For 15 crystals of space group P3m1, the band gaps were calculated with revPBE, using PySCF 2.15.1, and the results are collected in the following table. Before the values were computed, the structures were relaxed with r2SCAN. The column of mean atomic masses was derived from the formulas, not from the calculations.

```
crystal    band gap (eV)  mean atomic mass (u)
Al3AsP2             1.50                    36
LaScO3              3.57                    46
ZnS                 2.25                    49
Ga3AsP2             1.23                    58
Zn4TeSe2S           0.50                    72
SiGeSn              0.00                    73
In3AsP2             0.20                    80
In2SbP              0.00                    96
ZnTe                1.42                    96
MgPbTeSe            0.71                   110
SnPb2C              0.00                   136
GeSn2Pb4C           0.00                   144
Hg4Te2SeS           0.00                   146
Pb4Te2SeS           0.97                   149
GeSnPb2             0.00                   151
```

- The mean atomic mass and the band gap are seen to move in opposite directions in most cases, so that crystals with a higher mean atomic mass tend to show a smaller band gap.
- Exceptions do occur. For Pb4Te2SeS, a mean atomic mass of 149 u is found together with a band gap of 0.97 eV, and for SiGeSn, a mean atomic mass of 73 u together with a band gap of 0.00 eV. Thus Pb4Te2SeS has the higher mean atomic mass, but its band gap is larger.
- If one element is taken down its group as in Al3AsP2 1.50 eV, Ga3AsP2 1.23 eV, In3AsP2 0.20 eV, each step is accompanied by a fall in band gap.
- For the 4 crystals that contain tin, the band gap averages 0.00 eV. The remaining crystals average 1.12 eV.